The table below lists the mean nearest-neighbour distance, density and band gap of 7 crystals that contain oxygen, which I calculated with optB88-vdW in SIESTA 5.4.2. Unlike the other values, the mean atomic mass follows from the chemical formula and not from the calculations.

```
crystal           mean nearest-neighbour distance (Å)  density (g/cm³)  band gap (eV)  mean atomic mass (u)
Lu2O3 (P-3m1)                                   2.236            10.17            3.8                  79.6
AgBiO3 (R-3)                                    2.231             7.97            0.0                  73.0
Sr2HfSnO6 (C2/m)                                2.169             6.80            3.6                  56.8
BaO (NiAs type)                                 2.755             6.11            2.4                  76.7
CdGe2SnO5 (P3m1)                                2.152             5.66            0.0                  50.7
ScPO4 (I4_1/amd)                                1.661             3.64            4.5                  23.3
MgO (P4/mmm)                                    2.006             2.20            1.7                  20.2
```

If I compare two crystals from the table, the one with the higher mean atomic mass more often than not has the higher density. Not every pair fits. For BaO and AgBiO3 the mean atomic mass is 76.7 u and 73.0 u, the density 6.11 g/cm³ and 7.97 g/cm³, so BaO has the lower density in spite of its higher mean atomic mass. For BaO the mean atomic mass is larger than for AgBiO3, yet the density is lower. I attribute this to the larger volume per atom of BaO: 20.8 Å³, compared with 15.2 Å³.